## Maximum zone-centre phonon frequency without LO shift, Poisson's ratio and elastic constant C33 computed for crystals that contain manganese

We calculated the maximum zone-centre phonon frequency without LO shift, Poisson's ratio and elastic constant C33 of 16 crystals that contain manganese with PET-OMat-S, using UPET 0.3.1. The results are listed below.

```
crystal     structure  max. phonon at Γ, no LO shift (cm⁻¹)  Poisson's ratio  C33 (GPa)
Mn2Cr2C        P4/mmm                                   786           0.2190      424.3
Mn2Co2N        P4/mmm                                   727           0.2927      377.7
MnFe3            R-3m                                   323           0.2921      309.5
Nb2MnFe        P4/mmm                                   261           0.3369      288.3
YTa3Mn3Ge6       P6mm                                   288           0.2372      272.9
Mn2Al          I4/mmm                                   388           0.2366      263.9
MnFe3Co2       P4/mmm                                   287           0.3057      261.2
Mn4Co2SiSn      P-4m2                                   327           0.3087      243.1
Zr2VMn4W         R-3m                                   266           0.3316      234.4
MnFe7CoNi5       P4mm                                   283           0.2598      228.7
Mn6GePb        P4/mmm                                   279           0.2430      143.3
MnFePd2         I-4m2                                   229           0.3345      138.5
MnGa2Fe        P4/mmm                                   258           0.2903      129.2
Mn2TeS           P3m1                                   279           0.3651       67.2
Mn2TeSe          P3m1                                   204           0.3531       57.5
BaMnPb2        I4/mmm                                   171           0.3188       32.5
```

Mn2Cr2C has the highest elastic constant C33 in the table, 424.3 GPa, and BaMnPb2 has the lowest elastic constant C33, 32.5 GPa. The maximum zone-centre phonon frequency without LO shift and the elastic constant C33 tend to rise together: a higher maximum zone-centre phonon frequency without LO shift usually comes with a higher elastic constant C33. Mn4Co2SiSn and Nb2MnFe go against this tendency. Mn4Co2SiSn has the higher maximum zone-centre phonon frequency without LO shift (327 cm⁻¹ against 261 cm⁻¹), yet its elastic constant C33 is lower: 243.1 GPa against 288.3 GPa. With a maximum zone-centre phonon frequency without LO shift of 261 cm⁻¹ for Nb2MnFe and 258 cm⁻¹ for MnGa2Fe, the two are close, yet their elastic constants C33 differ: 288.3 GPa against 129.2 GPa.